## Computed in-plane Young's modulus and mean nearest-neighbour distance for sheets that contain gallium

With LDA in VASP, the in-plane Young's modulus and mean nearest-neighbour distance were calculated for 6 sheets that contain gallium, and the table collects the results.

\begin{tabular}{lrr}
\hline
crystal & in-plane Young's modulus (N/m) & mean nearest-neighbour distance (Å) \\
\hline
GaN & 116 & 1.8231 \\
GaInTe2 & 52 & 2.6506 \\
Ga2SeS & 81 & 2.3718 \\
GaSe & 76 & 2.4202 \\
GaTe & 62 & 2.5189 \\
Ga2TeSe & 67 & 2.4715 \\
\hline
\end{tabular}

Sorting the crystals by in-plane Young's modulus gives the order by mean nearest-neighbour distance turned around.